Data set on point defects in crystals that contain hafnium, with maximum gap near the Fermi level and maximum atomic spin moment

This entry records maximum gap near the Fermi level and maximum atomic spin moment of 14 point defects in crystals that contain hafnium. The values were calculated with LDA, using SIESTA 5.4.2. Relaxation of the structures had been done with PBE, ahead of the calculations listed here.

| crystal | crystal structure | defect | max. gap near the Fermi level (eV) | max. spin moment of an atom (μB) |
|---|---|---|---|---|
| HfSi2N4 | Cc | C-doped, cell of 28 atoms | 1.01 | 0.52 |
| HfNCl | – | V-doped, sheet, cell of 24 atoms | 1.57 | 0.91 |
| Ba2HfTiO6 | Amm2 | 16.7% N | 1.62 | 0.76 |
| KLiHfN2 | P-4m2 | Hf vacancy, cell of 29 atoms | 1.73 | 0.52 |
| SrHfO3 | cubic perovskite | O interstitial, cell of 41 atoms | 2.79 | 0.98 |
| ZrHfGe2O8 | I-4 | Ge vacancy (site 1 of 2), cell of 23 atoms | 3.24 | 0.66 |
| ZrHfO4 | P-4m2 | Zr vacancy, cell of 23 atoms | 3.28 | 0.66 |
| ZrHf3O8 | Pmm2 | Hf vacancy (site 1 of 2), cell of 23 atoms | 3.50 | 0.70 |
| HfO2 | P4_2/nmc | Hf vacancy, +1% biaxial strain in the (001) plane, cell of 23 atoms | 3.53 | 0.62 |
| HfGeO4 | I4_1/a | In-doped, cell of 24 atoms | 3.62 | 0.11 |
| Zr3HfO8 | Amm2 | Ta-doped, cell of 24 atoms | 3.79 | 0.56 |
| ZrHfSi2O8 | I-4m2 | B-doped, cell of 48 atoms | 4.15 | 0.19 |
| HfSiO4 | F-43m | In-doped, cell of 24 atoms | 4.49 | 0.10 |
| Li2HfF6 | P-31m | Li vacancy, cell of 26 atoms | 7.33 | 0.09 |

On the whole, a larger maximum atomic spin moment went with a smaller maximum gap near the Fermi level in this table. The Hf vacancy in ZrHf3O8 and C-doped HfSi2N4 did not fit the tendency. The Hf vacancy in ZrHf3O8 had the larger maximum atomic spin moment, 0.70 μB against 0.52 μB, and still the larger maximum gap near the Fermi level, 3.50 eV against 1.01 eV. Another exception was found for the Zr vacancy in ZrHfO4 and the Hf vacancy in KLiHfN2. The maximum atomic spin moment of the Zr vacancy in ZrHfO4 was larger (0.66 μB against 0.52 μB for the Hf vacancy in KLiHfN2), but its maximum gap near the Fermi level of 3.28 eV was larger than the 1.73 eV of the Hf vacancy in KLiHfN2.